The table below lists effective electron mass and minimum direct gap for 6 crystals of space group Imm2. These are calculated values, obtained with r2SCAN+rVV10 using the unnamed code.

```
crystal    electron mass (mₑ)  minimum direct gap (eV)
SrSc2HfO6               1.391                     4.45
InB3N4                  1.018                     0.68
BaHf2PbO6               0.415                     4.36
ZnCd2S3                 0.164                     1.75
Zn5TeSe3S               0.137                     1.60
In3As2P                 0.030                     0.41
```

At the top end of the minimum direct gap column sits SrSc2HfO6 with 4.45 eV. At the bottom end sits In3As2P with 0.41 eV. On the whole, the minimum direct gap rises along with the effective electron mass: where the effective electron mass is larger, the minimum direct gap is usually larger too. InB3N4 goes against this. Its effective electron mass is larger than that of ZnCd2S3 (1.018 mₑ against 0.164 mₑ), yet its minimum direct gap is smaller (0.68 eV against 1.75 eV).